# Maximum shift of a host atom and defect formation energy for a set of point defects in crystals that contain tin

For 9 point defects in crystals that contain tin, the table gives the maximum shift of a host atom and defect formation energy as calculated with r2SCAN. The calculations were run in VASP 6.6.1.

```json
[
  {"crystal": "Ca2Ge2Sn", "crystal structure": "P4/mbm", "defect": "Sn-on-Ca antisite, cell of 30 atoms", "max. shift of a host atom (Å)": 0.0, "defect formation energy (eV)": 2.6},
  {"crystal": "Sn4Se3S5", "crystal structure": "R3m", "defect": "S-on-Sn antisite (next to 3 S and 3 Se), cell of 24 atoms", "max. shift of a host atom (Å)": 0.1, "defect formation energy (eV)": 3.1},
  {"crystal": "Si2GeSnC2", "crystal structure": "I-4m2", "defect": "Sn vacancy, cell of 29 atoms", "max. shift of a host atom (Å)": 0.2, "defect formation energy (eV)": 3.2},
  {"crystal": "Si2GeSn", "crystal structure": "Pmm2", "defect": "Si vacancy (next to 4 Sn), cell of 23 atoms", "max. shift of a host atom (Å)": 0.4, "defect formation energy (eV)": 1.7},
  {"crystal": "SnC", "crystal structure": "zinc blende", "defect": "C-on-Sn antisite, cell of 32 atoms", "max. shift of a host atom (Å)": 0.5, "defect formation energy (eV)": 5.5},
  {"crystal": "Ge4SnTe3Se2", "crystal structure": "Cm", "defect": "H interstitial, cell of 31 atoms", "max. shift of a host atom (Å)": 0.6, "defect formation energy (eV)": 1.5},
  {"crystal": "ZnSnN2", "crystal structure": "R3m", "defect": "H interstitial, cell of 29 atoms", "max. shift of a host atom (Å)": 0.6, "defect formation energy (eV)": -0.1},
  {"crystal": "SiSn", "crystal structure": "Imm2", "defect": "Si vacancy (site 3 of 3), cell of 29 atoms", "max. shift of a host atom (Å)": 2.0, "defect formation energy (eV)": 1.1},
  {"crystal": "Ge2Sn5C3", "crystal structure": "P3m1", "defect": "Sn vacancy (site 5 of 5), cell of 29 atoms", "max. shift of a host atom (Å)": 2.3, "defect formation energy (eV)": -0.1}
]
```

The defect formation energy and the maximum shift of a host atom mostly move in opposite directions here: when the defect formation energy is higher, the maximum shift of a host atom tends to be smaller. The C-on-Sn antisite in SnC and the Sn-on-Ca antisite in Ca2Ge2Sn go against this. The defect formation energy of the C-on-Sn antisite in SnC is higher (5.5 eV against 2.6 eV), but its maximum shift of a host atom is larger than that of the Sn-on-Ca antisite in Ca2Ge2Sn (0.5 Å against 0.0 Å). For these energies, the defects are taken as neutral, and any atoms added or removed are exchanged with the pure elements.